The table below gives density, band gap and mean nearest-neighbour distance for 7 crystals of space group P2_1/c that contain oxygen, calculated with PBE using SIESTA. The mean atomic mass is included for reference. It follows from the formula and involves no calculation of the crystal.

\begin{tabular}{lrrrr}
\hline
crystal & density (g/cm³) & band gap (eV) & mean atomic mass (u) & mean nearest-neighbour distance (Å) \\
\hline
CaMgO4 & 3.07 & 3.266 & 21.40 & 1.7461 \\
TiO2 & 4.44 & 2.304 & 26.62 & 1.9183 \\
HfVO4 & 7.15 & 0.000 & 48.90 & 1.9596 \\
YNbO4 & 5.08 & 2.041 & 40.97 & 2.0245 \\
NbWO4 & 8.78 & 0.000 & 56.79 & 2.0322 \\
ZrO2 & 5.64 & 3.540 & 41.07 & 2.0977 \\
KAuO2 & 6.76 & 0.758 & 67.02 & 2.1860 \\
\hline
\end{tabular}

Of the crystals listed, KAuO2 has the largest mean nearest-neighbour distance (2.1860 Å) and CaMgO4 the smallest (1.7461 Å). Across the table, a larger mean nearest-neighbour distance tends to go with a higher mean atomic mass. Compare YNbO4 with HfVO4. Although YNbO4 has the larger mean nearest-neighbour distance (2.0245 Å, against 1.9596 Å), its mean atomic mass of 40.97 u is lower than the 48.90 u of HfVO4.